The table lists the density and mean nearest-neighbour distance of 8 crystals that contain nitrogen, calculated with PBE+D3(BJ) in CP2K. The column for mean atomic mass follows from the formula of each crystal and does not depend on the calculations.

\begin{tabular}{lrrr}
\hline
crystal & density (g/cm³) & mean nearest-neighbour distance (Å) & mean atomic mass (u) \\
\hline
B4PN3 (Pmm2) & 2.319 & 1.5130 & 15 \\
AlBN2 (Cm) & 3.382 & 1.6624 & 16 \\
Si2Ge3SnN8 (Pm) & 4.849 & 1.8092 & 36 \\
Ga3AlN4 (Cm) & 5.343 & 1.9269 & 37 \\
Ga3As2N (I-4m2) & 5.501 & 2.2610 & 62 \\
Ba3BiN (Pm-3m) & 6.096 & 3.0167 & 127 \\
Cu2AgN (P4/mmm) & 6.677 & 1.9567 & 62 \\
InN (wurtzite) & 6.707 & 2.1779 & 64 \\
\hline
\end{tabular}

The largest mean nearest-neighbour distance belongs to Ba3BiN, at 3.0167 Å, while B4PN3 has the smallest, at 1.5130 Å. The mean nearest-neighbour distance and the mean atomic mass tend to rise together: a larger mean nearest-neighbour distance usually goes with a higher mean atomic mass. Compared with InN, Ga3As2N has a larger mean nearest-neighbour distance (2.2610 Å against 2.1779 Å) but a lower mean atomic mass (62 u against 64 u), which runs against the trend.